10 point defects in crystals that contain oxygen, maximum shift of a host atom and gap between filled and empty levels. All values calculated with PBE in VASP.

| crystal | crystal structure | defect | max. shift of a host atom (Å) | gap between filled and empty levels (eV) |
|---|---|---|---|---|
| Ba2ZrSnO6 | I4/m | Cu interstitial, cell of 31 atoms | 0.997 | 0.00 |
| AlFeBi2O6 | R3 | Bi vacancy (site 1 of 2), cell of 29 atoms | 0.354 | 0.00 |
| LuY3O6 | R3 | Y vacancy (site 3 of 3), cell of 29 atoms | 0.328 | 0.00 |
| LaFeO3 | R-3c | La vacancy, cell of 29 atoms | 0.237 | 0.00 |
| MgZnO2 | R3m | Zn vacancy, cell of 27 atoms | 0.275 | 0.00 |
| Na2TaNbO6 | R-3 | Na-on-Nb antisite, cell of 40 atoms | 0.376 | 0.00 |
| Hf3TiO8 | I-42m | Ti interstitial, cell of 25 atoms | 0.234 | 0.23 |
| ZnO | rock salt | O vacancy, cell of 31 atoms | 0.058 | 1.20 |
| BAsO4 | I-4 | O vacancy, cell of 29 atoms | 0.463 | 2.98 |
| Si3GeO8 | P2/m | O interstitial, cell of 49 atoms | 0.379 | 3.30 |

Of the crystals listed, the Cu interstitial in Ba2ZrSnO6 has the largest maximum shift of a host atom and the O vacancy in ZnO the smallest. Maximum shift of a host atom and gap between filled and empty levels show no clear relation in this table. For the Na-on-Nb antisite in Na2TaNbO6 and the O interstitial in Si3GeO8, maximum shift of a host atom is almost the same (0.376 Å, 0.379 Å), while gap between filled and empty levels is clearly not (0.00 eV, 3.30 eV).